A table of band gaps for crystals that contain zinc

Using GPAW with HSE06@PBE, the band gaps were calculated for 11 crystals that contain zinc. The table below shows what came out. The atomic positions and cell shapes come from an earlier relaxation with r2SCAN. Unlike the other columns, the mean atomic mass needs no calculation of this kind. We can work it out from the formula alone.

| crystal | structure | band gap (eV) | mean atomic mass (u) |
|---|---|---|---|
| Na2ZnBr4 | Pnma | 5.024 | 61.6 |
| Zn4Se3S | Amm2 | 2.402 | 66.3 |
| CdZnS2 | F-43m | 2.359 | 60.5 |
| ZnSiAsP | Cc | 1.830 | 49.8 |
| ZnCd2HgS4 | Pc | 1.670 | 77.4 |
| ZnCd3Se4 | P2_1 | 1.541 | 89.8 |
| ZnCd3Se4 | Pm | 1.476 | 89.8 |
| ZnCdTeSe | R3m | 1.464 | 96.1 |
| ZnCdTe2 | R3m | 1.445 | 108.2 |
| ZnCd6Te6Se | Cm | 1.331 | 113.2 |
| Zn2Cd2TeS3 | P3m1 | 1.136 | 72.4 |

Of all the crystals in the table, Na2ZnBr4 has the largest band gap, at 5.024 eV, and Zn2Cd2TeS3 has the smallest band gap, at 1.136 eV. In this table, a higher mean atomic mass mostly comes with a smaller band gap. We should read this as a tendency, since not every pair of crystals follows it. One exception is given by ZnCdTeSe and Zn2Cd2TeS3, with values of mean atomic mass of 96.1 u and 72.4 u and values of band gap of 1.464 eV and 1.136 eV. Here the crystal with the higher mean atomic mass, ZnCdTeSe, has the larger band gap. Taking the mean band gap over the 8 crystals that contain cadmium gives 1.553 eV. For the remaining crystals, the mean is 3.085 eV. For Na2ZnBr4 the mean atomic mass is 61.6 u, and for CdZnS2 it is 60.5 u, which is very close. The band gap of the two is not close at all: 5.024 eV compared with 2.359 eV. It is worth keeping in mind that these calculations do not show whether every crystal here can be made. Some are known only on paper.